I used VASP with LAK to calculate the minimum direct gap and ionisation energy of 9 films with (110) faces. The table collects the results. All calculations start from structures that I relaxed earlier with r2SCAN.

| crystal | crystal structure | film | minimum direct gap (eV) | ionisation energy (eV) |
|---|---|---|---|---|
| InSb(110) | zinc blende | 9.2 Å | 1.122 | 4.74 |
| CaC2(110) | I4/mmm | 10.8 Å | 2.308 | 5.26 |
| Li4HN(110) | I4_1/a | 8.5 Å | 2.069 | 3.58 |
| GaAs(110) | zinc blende | 8.0 Å | 1.829 | 5.27 |
| Nb2O5(110) | C2/m | 7.3 Å | 3.584 | 7.10 |
| NbN(110) | I4_1md | 6.1 Å | 0.351 | 3.01 |
| BAs(110) | zinc blende | 22.0 Å | 1.932 | 5.34 |
| GaP(110) | zinc blende | 11.5 Å | 2.434 | 5.73 |
| AlN(110) | rock salt | 10.0 Å | 1.611 | 4.72 |

No crystal here has an ionisation energy above that of Nb2O5(110) (7.10 eV) or below that of NbN(110) (3.01 eV). Crystals with a higher ionisation energy mostly have a larger minimum direct gap as well. The tendency does not hold for InSb(110) and Li4HN(110). The ionisation energy of InSb(110) is higher (4.74 eV against 3.58 eV), but its minimum direct gap (1.122 eV) is smaller than that of Li4HN(110) (2.069 eV). Averaged over the 3 crystals that contain nitrogen, the ionisation energy is 3.77 eV. For the rest it is 5.57 eV.